For 7 crystals of space group P4/mmm, the table gives the elastic constant C13 and elastic constant C11 as calculated in VASP 6.6.1 at the GAM level.

| crystal | C13 (GPa) | C11 (GPa) |
|---|---|---|
| SrCa2SbN | 19 | 96.3 |
| SrCa2AsN | 17 | 109.9 |
| NiPt2Sn | 130 | 243.5 |
| NbAl3Ni2 | 123 | 264.2 |
| HfIr | 181 | 279.1 |
| TaAl3Ni2 | 129 | 282.4 |
| VIr | 195 | 515.8 |

Compared pair by pair, the crystal whose elastic constant C13 is higher usually has the higher elastic constant C11 too. SrCa2SbN and SrCa2AsN go against this tendency. SrCa2SbN has the higher elastic constant C13 (19 GPa against 17 GPa), yet its elastic constant C11 is lower: 96.3 GPa against 109.9 GPa. The elastic constant C11 ranges from 96.3 GPa for SrCa2SbN to 515.8 GPa for VIr.